For 6 crystals of three elements, the mean nearest-neighbour distance and density were obtained from PBE calculations in VASP and are collected in the following table. The values of the mean atomic mass follow from the formula of each crystal and are not computed quantities.

| crystal | structure | mean nearest-neighbour distance (Å) | density (g/cm³) | mean atomic mass (u) |
|---|---|---|---|---|
| Al3RhIr2 | P-3m1 | 2.6032 | 11.5 | 94.72 |
| Hg6Te5S | Cm | 2.7856 | 7.4 | 156.13 |
| Al2NiAg | P2/m | 2.6529 | 6.3 | 55.13 |
| Cd3Se2S | P3m1 | 2.6252 | 5.1 | 87.87 |
| WMoN2 | Pmm2 | 2.1789 | 12.4 | 76.95 |
| LaYAl4 | F-43m | 2.9982 | 4.3 | 55.96 |

Of all entries, LaYAl4 shows the largest mean nearest-neighbour distance (2.9982 Å) and WMoN2 the smallest (2.1789 Å). Crystals with a higher density tend to have a smaller mean nearest-neighbour distance. A deviation is observed for Hg6Te5S compared with Cd3Se2S. Its density is higher (7.4 g/cm³ against 5.1 g/cm³), but its mean nearest-neighbour distance (2.7856 Å) is larger than that of Cd3Se2S (2.6252 Å).